## Crystals of space group P4/mmm: calculated density and lattice parameter a

The following table reports calculated density and lattice parameter a for 12 crystals of space group P4/mmm, obtained with CHGNet 0.3.0+D3(BJ) in the chgnet package.

```
crystal    density (g/cm³)  a (Å)
Ca2TiSnO6            4.604  3.963
BaCaTi2O6            5.028  3.938
Sr2ZrTiO6            5.130  5.711
Sr2NbAlO6            5.299  3.960
RbZn4As3             5.513  4.195
BaSrTi2O6            5.559  5.606
Sr2ZrSnO6            5.664  5.829
Ba2ZrTiO6            6.031  4.139
KLaSn2O6             6.229  4.074
Sr2HfTiO6            6.346  5.674
BaSrHf2O6            7.863  4.152
TiSnPb2O6            8.579  4.045
```

Across the crystals listed, the lattice parameter a gives no reliable indication of the density. With a lattice parameter a of 5.829 Å, Sr2ZrSnO6 stands at the upper end of the range, while BaCaTi2O6, at 3.938 Å, marks the lower end.